**Electron affinity, band gap and ionisation energy in films with (001) faces**

Here are 6 films with (001) faces, each with its electron affinity, band gap and ionisation energy as calculated by r2SCAN. The calculations were run in VASP. The atomic positions and cell shapes come from an earlier relaxation with PBE, a different method from the one used for the values themselves.

```
crystal,crystal structure,film,electron affinity (eV),band gap (eV),ionisation energy (eV)
ScN(001),rock salt,11.3 Å,3.33,0.4,3.7
LuN(001),rock salt,14.3 Å,2.87,0.6,3.5
SnO2(001),rutile,4.9 Å,5.75,0.8,6.5
CdSb(001),Pbca,8.7 Å,3.71,1.0,4.7
GeO2(001),–,"9 Å, O at the surface",6.06,2.4,8.4
SiO2(001),P4_32_12,8.8 Å,4.30,4.1,8.4
```

There is a general tendency in the table for a larger band gap to go along with a higher ionisation energy. Compare LuN(001) and ScN(001): the band gap is larger for LuN(001) (0.6 eV, against 0.4 eV), while the ionisation energy is lower (3.5 eV, against 3.7 eV). Of the crystals in the table, 3 contain oxygen. Their mean band gap is 2.4 eV, against 0.7 eV for the others. No crystal here exceeds SiO2(001) in band gap, which reaches 4.1 eV, and none falls below ScN(001), at 0.4 eV.